**Results for crystals that contain aluminium: density and mean nearest-neighbour distance**

For 8 crystals that contain aluminium, density and mean nearest-neighbour distance were calculated with PBEsol in VASP and are tabulated below. The column of mean atomic mass needs no calculation, since the formula fixes it.

| crystal | density (g/cm³) | mean nearest-neighbour distance (Å) | mean atomic mass (u) |
|---|---|---|---|
| Al5Cu4Ag3 (Cmm2) | 6.645 | 2.524 | 59.39 |
| AlCuAgRh (F-43m) | 8.984 | 2.625 | 75.33 |
| LaYAl2O6 (R3) | 5.367 | 2.005 | 37.78 |
| AlIn3 (Cu3Au type) | 6.554 | 3.216 | 92.86 |
| Al6InSb5P2 (R3m) | 4.114 | 2.559 | 67.68 |
| LuAlGa2O6 (Cm) | 6.265 | 1.872 | 43.74 |
| Al2PO5 (P-1) | 3.505 | 1.666 | 20.62 |
| Al2Ga3InAs6 (Cm) | 4.844 | 2.463 | 68.96 |

With 3.216 Å, AlIn3 tops the table in mean nearest-neighbour distance. At the bottom is Al2PO5, with 1.666 Å. Broadly, a crystal with a larger mean nearest-neighbour distance also has a higher mean atomic mass. One case against the tendency is Al5Cu4Ag3 versus Al2Ga3InAs6: mean nearest-neighbour distance 2.524 Å against 2.463 Å, but mean atomic mass 59.39 u against 68.96 u, so the mean atomic mass of Al5Cu4Ag3 is lower.